# Computed minimum optical phonon frequency, volume per atom and density of crystals of four elements

The table below lists the minimum optical phonon frequency, volume per atom and density of 8 crystals of four elements, all calculated with PBE in VASP.

```
crystal    structure  min. optical phonon at Γ (cm⁻¹)  volume per atom (Å³)  density (g/cm³)
Mg2ScTaO6       Pmm2                          -189.14                 14.11              4.4
SnPbTeSe         R3m                            21.38                 31.55              7.0
TaNbAg2O6         R3                            63.49                 12.52              7.8
SrPb2TeO6      Fm-3m                          -188.94                 15.86              7.6
Cs2RbYF6       Fm-3m                           -73.59                 23.51              3.9
Ba2MgTeO6      Fm-3m                           116.93                 13.83              6.3
MgSnTeSe        P3m1                            50.09                 34.57              4.2
TaInN2F2       P-4m2                           -57.32                 11.95              8.4
```

- There is a general tendency for the volume per atom to decrease as the density increases, with some departures from it.
- The trend does not hold for SnPbTeSe and Mg2ScTaO6. Although the density of SnPbTeSe is higher (7.0 g/cm³ compared with 4.4 g/cm³), its volume per atom of 31.55 Å³ is larger than the 14.11 Å³ of Mg2ScTaO6.
- The atoms of SnPbTeSe are on average heavier than those of Mg2ScTaO6 (133 u against 37 u). This outweighs the larger volume per atom of SnPbTeSe and makes it the denser crystal, since density is the mean atomic mass divided by the volume per atom.
- Splitting the table by whether the crystals contain magnesium gives mean densities of 5.0 g/cm³ for those 3 and 6.9 g/cm³ for the rest.
- Of all entries, TaInN2F2 shows the highest density (8.4 g/cm³). At the other end stands Cs2RbYF6, with 3.9 g/cm³.

PBE usually gives volumes slightly larger than measured ones, and so densities that are slightly too low. By convention, imaginary phonon frequencies are reported in the table as negative numbers. A structure with such a frequency is not stable in its present form.